Point defects in crystals that contain tantalum: calculated defect formation energy, outward shift of the neighbours and maximum shift of a host atom

Calculated defect formation energy, outward shift of the neighbours and maximum shift of a host atom are given below for 9 point defects in crystals that contain tantalum. All values were obtained with PET-MAD-S 1.6 using UPET 0.3.1.

| crystal | crystal structure | defect | defect formation energy (eV) | mean outward shift of neighbours (Å) | max. shift of a host atom (Å) |
|---|---|---|---|---|---|
| TiTaAlC | P6_3mc | Ta-on-Ti antisite, cell of 32 atoms | 0.5 | 0.014 | 0.02 |
| TaSn2 | I4/mcm | Ta vacancy, cell of 23 atoms | 1.5 | -0.035 | 0.08 |
| TiTaWN3 | P-6 | W-on-Ta antisite, cell of 36 atoms | 1.6 | -0.019 | 0.02 |
| Ta3Nb3C2N4 | Cm | Ta vacancy (next to 1 C and 5 N), cell of 35 atoms | 2.1 | 0.107 | 0.13 |
| TiTaNbO6 | C2/m | Ta vacancy (site 2 of 2), cell of 35 atoms | 2.6 | 0.208 | 0.33 |
| ScTaB4 | Pmmm | Ta vacancy, cell of 23 atoms | 3.4 | -0.003 | 0.03 |
| TaNbC2 | R-3m | Nb vacancy, cell of 27 atoms | 4.0 | 0.011 | 0.10 |
| TiTa2NbC4 | R3m | Ta vacancy (site 2 of 2), cell of 31 atoms | 4.5 | 0.018 | 0.08 |
| ZrTaC2 | R-3m | Ta vacancy, cell of 27 atoms | 6.4 | 0.104 | 0.11 |

As a rule, though not always, a larger maximum shift of a host atom comes with a larger outward shift of the neighbours. The Ta vacancy in TaSn2 does not follow this pattern: its maximum shift of a host atom is larger than that of the Ta-on-Ti antisite in TiTaAlC (0.08 Å against 0.02 Å), yet its outward shift of the neighbours is smaller (-0.035 Å against 0.014 Å). Among the 4 crystals that contain niobium, the maximum shift of a host atom averages 0.16 Å. Among the remaining crystals it averages 0.05 Å.